Crystals that contain oxygen: calculated densities of states near the Fermi level

This table gives densities of states near the Fermi level for 18 crystals that contain oxygen. The values are not measured. They were calculated with r2SCAN, using VASP 6.6.1. The crystal structures were relaxed beforehand with a different method, LDA. The mean atomic mass follows from the chemical formula alone, so it is not a calculated result.

| crystal | mean atomic mass (u) | DOS within 0.2 eV of the Fermi level (states/eV per atom) |
|---|---|---|
| Au4WO4 (I4/mmm) | 115.08 | 0.443 |
| ZrRuPb2O6 (Pmm2) | 70.27 | 0.195 |
| BaSrCuO3 (Imm2) | 56.08 | 0.111 |
| Mo2P2O (R-3m) | 53.97 | 0.511 |
| La2AlRuO6 (Fm-3m) | 50.19 | 0.434 |
| TiWO4 (I-4m2) | 49.28 | 0.277 |
| Ba2FeCoO6 (Fm-3m) | 48.54 | 0.400 |
| SrNbO3 (P4/mbm) | 45.70 | 0.245 |
| TiIn2NiO6 (P-6m2) | 43.22 | 0.143 |
| MoO2 (P4_2/mnm) | 42.65 | 0.279 |
| Sr2TiRuO6 (P4/mmm) | 42.02 | 0.340 |
| AuRuC2O6 (R-3) | 41.81 | 0.266 |
| NbO2 (I4_1/amd) | 41.63 | 0.222 |
| SrFeSO2 (P4/mmm) | 41.50 | 0.236 |
| Sr2FeCoO6 (Fm-3m) | 38.60 | 0.421 |
| TiNbO4 (P-4m2) | 34.13 | 0.598 |
| Ca2TiRuO6 (P4/mmm) | 32.51 | 0.311 |
| VO2 (rutile) | 27.65 | 0.772 |

VO2 has the highest density of states near the Fermi level, 0.772 states/eV per atom. BaSrCuO3 has the lowest, 0.111 states/eV per atom. For these crystals, the mean atomic mass and the density of states near the Fermi level are not related in any obvious way.